The birefringence and Debye temperature of crystals that contain oxygen

The birefringence and Debye temperature of 12 crystals that contain oxygen were calculated with PBEsol by means of VASP. The values are reported in the table below.

| crystal | birefringence, extraordinary less ordinary index | elastic Debye temperature (K) |
|---|---|---|
| BeO (wurtzite) | 0.020 | 1236.8 |
| ZrGeO4 (P4/nbm) | 0.007 | 548.2 |
| BNO4 (I-4) | 0.004 | 925.0 |
| Be4Se3O (P-43m) | 0.000 | 535.5 |
| NaTaO3 (cubic perovskite) | 0.000 | 593.9 |
| KLaSn2O6 (P4/mmm) | −0.020 | 518.4 |
| ZrHfGe2O8 (I-4) | −0.063 | 555.0 |
| K3NaSe2O6 (P-3) | −0.068 | 271.1 |
| YTaSiGeO8 (I-4) | −0.089 | 533.1 |
| TiO2 (I4_1/amd) | −0.113 | 571.5 |
| La2ZrPbO6 (R-3) | −0.117 | 334.3 |
| CaTa2O6 (P-31m) | −0.375 | 386.9 |

The highest Debye temperature in the table is found for BeO (1236.8 K), and the lowest Debye temperature for K3NaSe2O6 (271.1 K). The Debye temperature and the birefringence are broadly related in the same sense, a higher Debye temperature usually going with a higher birefringence.

The tendency does not hold for TiO2 and KLaSn2O6. Here TiO2 has the higher Debye temperature (571.5 K, against 518.4 K for KLaSn2O6), but its birefringence, -0.113, is lower than the -0.020 found for KLaSn2O6. Another deviation is observed for NaTaO3 and ZrGeO4. Of the two, the higher Debye temperature belongs to NaTaO3, at 593.9 K against 548.2 K, whereas the birefringence of NaTaO3 is lower, at 0.000 against 0.007.